**Elastic constant C11, Fermi velocity and elastic constant C12 in crystals with the half-Heusler structure**

The elastic constant C11, Fermi velocity and elastic constant C12 shown here were calculated for 11 crystals with the half-Heusler structure with VASP at the PBE level.

```
crystal	C11 (GPa)	mean Fermi velocity (×10⁵ m/s)	C12 (GPa)
InAgSn	42.4	9.2	43.1
MnAgSi	85.9	8.7	90.7
AlInAu	102.5	11.7	65.7
MgCuSb	102.8	6.7	49.0
CuPtSb	119.0	8.3	114.4
GaInPt	122.3	10.0	81.7
MnPtSi	164.0	5.0	127.2
TiNiSb	201.5	2.4	87.2
VRuSi	218.8	2.2	166.2
IrMoSi	284.2	3.7	186.6
CoMoSi	309.1	1.8	153.7
```

No crystal in the table exceeds the Fermi velocity of AlInAu, 11.7 ×10⁵ m/s, and none falls below that of CoMoSi, 1.8 ×10⁵ m/s. Most crystals with a higher elastic constant C11 have a lower Fermi velocity, with some exceptions. Compare AlInAu and InAgSn. With 102.5 GPa, the elastic constant C11 of AlInAu is higher than the 42.4 GPa of InAgSn, yet its Fermi velocity, 11.7 ×10⁵ m/s, is higher than 9.2 ×10⁵ m/s.